## Table of maximum atomic spin moments for crystals of space group C2/m

The values below are calculated, not measured. They give the maximum atomic spin moments of 11 crystals of space group C2/m, from MS2 runs in VASP 6.6.1. The atomic positions and cells had been relaxed with PBEsol before these runs. The mean atomic mass is not a calculated result. It follows from the formula.

```
crystal    max. spin moment of an atom (μB)  mean atomic mass (u)
CoPd5                                   2.3                  98.5
CoCu5                                   1.8                  62.8
CoNi5                                   1.8                  58.7
AlRuSb2O6                               0.7                  46.8
BaMoAs2O8                               1.6                  42.6
FeCuO2                                  0.9                  37.8
CrAl8Mo                                 0.8                  36.4
BaMoP2O8                                1.8                  35.3
LiCrS2                                  2.8                  30.8
LiVS2                                   1.6                  30.5
TiV3O8                                  1.0                  27.4
```

LiCrS2 has the largest maximum atomic spin moment in the table, 2.8 μB. AlRuSb2O6 has the smallest, 0.7 μB. In this table, the maximum atomic spin moment and the mean atomic mass show no clear relation.